**Computed values of minimum direct gaps for crystals that contain tin**

Calculations with PBEsol in SIESTA yield the minimum direct gaps of 11 crystals that contain tin, which the table collects. The crystal structures had been relaxed beforehand with r2SCAN. Unlike the other columns, the mean atomic mass is taken from the formula, not from the calculations.

\begin{tabular}{lrrr}
\hline
crystal & structure & mean atomic mass (u) & minimum direct gap (eV) \\
\hline
Si3SnO8 & Cmmm & 27.6 & 3.2 \\
Si3Ge2SnN8 & Cc & 32.9 & 2.9 \\
LiInSnO4 & Pmc2\_1 & 43.5 & 1.9 \\
ZrSnO4 & P2\_1/c & 45.7 & 2.5 \\
NaInSnO4 & Pmc2\_1 & 45.8 & 1.6 \\
NaLaSn2O6 & I-42m & 49.5 & 1.8 \\
ZrHf2SnO8 & I-42m & 57.9 & 3.8 \\
Sn3N4 & I-43d & 58.9 & 0.3 \\
BaSnO3 & cubic perovskite & 60.8 & 0.9 \\
SnC & zinc blende & 65.4 & 0.9 \\
ZrHf2SnSe8 & I-42m & 99.9 & 0.7 \\
\hline
\end{tabular}

- As a tendency, the mean atomic mass is lower in those crystals whose minimum direct gap is larger.
- ZrHf2SnO8 and LiInSnO4 go against this tendency: ZrHf2SnO8 has the larger minimum direct gap of the two (3.8 eV against 1.9 eV), yet its mean atomic mass, 57.9 u, is higher than that of LiInSnO4, 43.5 u.
- A mean minimum direct gap of 2.2 eV is found for the 7 crystals that contain oxygen, compared with 1.2 eV for the rest.
- No crystal here exceeds ZrHf2SnO8 in minimum direct gap, and none falls below Sn3N4.